## Table: minimum optical phonon frequency, maximum zone-centre phonon frequency without LO shift and density for crystals of space group P4/nmm

For 11 crystals of space group P4/nmm I calculated the minimum optical phonon frequency, maximum zone-centre phonon frequency without LO shift and density with PET-OMat-S, using UPET 0.3.1, and the following table sets out the results. The column with the mean atomic mass needs no calculation, since the formula already fixes it.

| crystal | mean atomic mass (u) | min. optical phonon at Γ (cm⁻¹) | max. phonon at Γ, no LO shift (cm⁻¹) | density (g/cm³) |
|---|---|---|---|---|
| TiVSi | 42.3 | 116.9 | 406.72 | 4.85 |
| LiMgSb | 51.0 | 47.7 | 350.25 | 3.92 |
| YMnSi | 57.3 | 129.1 | 345.20 | 5.18 |
| TiAg | 77.9 | 129.7 | 267.63 | 7.40 |
| PdRuGe | 93.4 | 54.6 | 269.29 | 9.97 |
| NaScInHg | 95.8 | 38.5 | 203.42 | 6.84 |
| CuAuP | 97.2 | -70.2 | 356.32 | 9.97 |
| NiPd2IrGe2 | 101.5 | 25.3 | 276.49 | 11.22 |
| MnCdSb2 | 102.7 | -28.1 | 178.97 | 7.34 |
| SmPTe | 103.0 | -205.8 | 259.25 | 6.84 |
| TaPt | 188.0 | 103.9 | 185.96 | 18.41 |

If we sort the table by maximum zone-centre phonon frequency without LO shift, MnCdSb2 comes at one end with 178.97 cm⁻¹ and TiVSi at the other with 406.72 cm⁻¹. If I compare two crystals from the table, the one with the higher mean atomic mass more often than not has the lower maximum zone-centre phonon frequency without LO shift. I would point to CuAuP and TiAg as a case that goes against this. Although CuAuP has the higher mean atomic mass (97.2 u, compared with 77.9 u), its maximum zone-centre phonon frequency without LO shift (356.32 cm⁻¹) is higher than that of TiAg (267.63 cm⁻¹). I follow the usual convention here and print imaginary phonon frequencies with a minus sign. Whenever one appears, the structure in this form is not stable.